Here are the calculated lattice thermal conductivity at 300 K and lattice parameter b for 7 crystals of space group Pnnm, obtained with PET-OMAD-S in UPET 0.3.1.

| crystal | lattice thermal conductivity at 300 K (W/(m K)) | b (Å) |
|---|---|---|
| FeS2 | 65 | 5.34 |
| FeP2 | 68 | 5.58 |
| RuP2 | 38 | 5.87 |
| OsP2 | 36 | 5.89 |
| FeAs2 | 33 | 5.92 |
| OsAs2 | 24 | 6.20 |
| OsSb2 | 19 | 6.68 |

The lattice thermal conductivity at 300 K ranges from 19 W/(m K) for OsSb2 to 68 W/(m K) for FeP2. In most cases, the crystal with the higher lattice thermal conductivity at 300 K has the smaller lattice parameter b. Compare FeP2 with FeS2: lattice thermal conductivity at 300 K 68 W/(m K) against 65 W/(m K), lattice parameter b 5.58 Å against 5.34 Å. The lattice thermal conductivity at 300 K of FeP2 is higher, and still its lattice parameter b is larger.